Here we compare maximum shift of a host atom, defect formation energy and maximum atomic spin moment for 19 indium vacancies. The values come from calculations with PBE, run in VASP 6.6.1.

```
crystal     crystal structure                                               defect  max. shift of a host atom (Å)  defect formation energy (eV)  max. spin moment of an atom (μB)
In2O3                    Ia-3           In vacancy (site 1 of 2), cell of 39 atoms                            0.2                         8.546                              0.36
AlGaIn2O6               P-6m2                         In vacancy, cell of 29 atoms                            0.3                         8.341                              0.30
ScIn3O6                    R3           In vacancy (site 3 of 3), cell of 29 atoms                            0.3                         7.997                              0.52
ScZnInO4                 Imma                         In vacancy, cell of 27 atoms                            0.2                         7.422                              0.36
Sc2AlInO6                  R3                         In vacancy, cell of 39 atoms                            0.3                         7.064                              0.46
GaIn5N6                  P3m1           In vacancy (site 2 of 5), cell of 35 atoms                            0.3                         6.021                              0.51
GaInN2                   P3m1           In vacancy (site 2 of 3), cell of 35 atoms                            0.2                         5.898                              0.50
InAlN2                 Pmc2_1                         In vacancy, cell of 31 atoms                            0.3                         5.581                              0.43
AlGaInN3                 P3m1           In vacancy (site 2 of 2), cell of 35 atoms                            0.2                         5.361                              0.50
Ga3InN4                P6_3mc                         In vacancy, cell of 31 atoms                            0.2                         5.324                              0.50
Al2GaInN4                 I-4                         In vacancy, cell of 31 atoms                            0.3                         5.189                              0.16
AlInCu2O4                Pnnm                         In vacancy, cell of 31 atoms                            0.1                         5.101                              0.28
AlInS3                    R-3                         In vacancy, cell of 29 atoms                            0.1                         4.753                              0.34
In3AsP2                 I-4m2           In vacancy (next to 4 P), cell of 29 atoms                            0.2                         4.131                              0.07
InPS4                     I-4                         In vacancy, cell of 29 atoms                            1.1                         3.929                              0.23
In6P5N                   C222           In vacancy (next to 1 N), cell of 23 atoms                            0.5                         3.917                              0.35
ScAlInN3                 P3m1                         In vacancy, cell of 23 atoms                            0.1                         3.865                              0.10
AlIn2As3                I-4m2                         In vacancy, cell of 29 atoms                            0.4                         3.329                              0.07
Ga2In3As4P                R3m  In vacancy (next to 3 As and 1 P), cell of 29 atoms                            0.4                         2.998                              0.10
```

- Split the table in two. The 3 crystals that contain arsenic average 0.08 μB in maximum atomic spin moment, the others 0.37 μB.
- Look at maximum atomic spin moment and defect formation energy side by side. A larger maximum atomic spin moment usually comes with a higher defect formation energy.
- Take the In vacancy in Ga3InN4 and the In vacancy in AlGaIn2O6. The In vacancy in Ga3InN4 has the larger maximum atomic spin moment, 0.50 μB against 0.30 μB. But its defect formation energy is lower, 5.324 eV against 8.341 eV.
- The In vacancy in GaIn5N6 and the In vacancy in In2O3 also break the pattern. The In vacancy in GaIn5N6 has the larger maximum atomic spin moment, 0.51 μB against 0.36 μB. Yet its defect formation energy is lower: 6.021 eV against 8.546 eV.

Two points about the defects. They are neutral, and their energies assume atoms are exchanged with the pure elements.